**Density, volume per atom and Debye temperature of crystals of space group P2_1/m**

The table lists the density, volume per atom and Debye temperature of 13 crystals of space group P2_1/m. All values were calculated with PET-OMat-S in UPET. Keep in mind that calculations of this kind cannot tell us whether every crystal here can be made. Some are known only on paper.

```
crystal     density (g/cm³)  volume per atom (Å³)  elastic Debye temperature (K)
MnCoB2                 7.00                 8.037                            767
WMoSi4                 7.97                13.624                            617
Nb2CrMoN2              8.33                12.026                            590
MnRuP2                 7.25                12.476                            551
Ti2Ni2SiGe             6.39                13.585                            493
ZrHfTaN3              11.86                11.496                            453
Ru2SiGe                8.77                14.330                            434
Ti4CoNiCu2             6.52                13.891                            413
NiRuGe2                8.76                14.458                            348
Ag3SiP7                4.49                19.111                            340
Ag3PbP7                5.13                22.001                            256
NaGeI3                 3.78                41.810                             73
TlGeI3                 5.17                42.216                             69
```

The Debye temperature ranges from 69 K for TlGeI3 to 767 K for MnCoB2. There is a trend. A larger volume per atom tends to go with a lower Debye temperature. Not every pair follows the trend. Take WMoSi4 and ZrHfTaN3, with a volume per atom of 13.624 Å³ and 11.496 Å³. The Debye temperature values are 617 K and 453 K. So the Debye temperature of WMoSi4 is higher, against the trend. Take the 5 crystals that contain germanium. Their Debye temperature is 283 K on average. The remaining crystals average 498 K.